Minimum direct gaps for a set of crystals that contain germanium

The table below lists the minimum direct gaps of 10 crystals that contain germanium, calculated with vdW-DF-cx in SIESTA 5.4.2. Before these calculations, the structures were relaxed with PBE. The mean atomic mass follows from the formula, so it is not a calculated result.

```json
[
  {"crystal": "GeSn2Te3", "structure": "P-3m1", "minimum direct gap (eV)": 0.2, "mean atomic mass (u)": 115.5},
  {"crystal": "Ru4Si3Ge", "structure": "R3", "minimum direct gap (eV)": 0.3, "mean atomic mass (u)": 70.1},
  {"crystal": "SiGe", "structure": "Pmma", "minimum direct gap (eV)": 0.6, "mean atomic mass (u)": 50.4},
  {"crystal": "GeSnO4", "structure": "Cmmm", "minimum direct gap (eV)": 0.4, "mean atomic mass (u)": 42.6},
  {"crystal": "Ge5SnN8", "structure": "F-43m", "minimum direct gap (eV)": 1.4, "mean atomic mass (u)": 42.4},
  {"crystal": "Ge3SnO8", "structure": "Immm", "minimum direct gap (eV)": 0.6, "mean atomic mass (u)": 38.7},
  {"crystal": "SiGe2SnO8", "structure": "Cmm2", "minimum direct gap (eV)": 1.2, "mean atomic mass (u)": 35.0},
  {"crystal": "GeO2", "structure": "C222_1", "minimum direct gap (eV)": 3.2, "mean atomic mass (u)": 34.9},
  {"crystal": "Si2GeSnO8", "structure": "Pmmm", "minimum direct gap (eV)": 1.8, "mean atomic mass (u)": 31.3},
  {"crystal": "Si2GeN4", "structure": "Pm", "minimum direct gap (eV)": 3.5, "mean atomic mass (u)": 26.4}
]
```

As a rule, though with some exceptions, the crystals with the higher mean atomic masses have the smaller minimum direct gaps. SiGe goes against this trend. Its mean atomic mass is higher than that of GeSnO4, 50.4 u against 42.6 u. Yet its minimum direct gap is larger, 0.6 eV against 0.4 eV.

The minimum direct gap ranges from 0.2 eV for GeSn2Te3 to 3.5 eV for Si2GeN4. A similar mean atomic mass does not mean a similar minimum direct gap here: SiGe2SnO8 and GeO2 have mean atomic masses of 35.0 u and 34.9 u, but minimum direct gaps of 1.2 eV and 3.2 eV.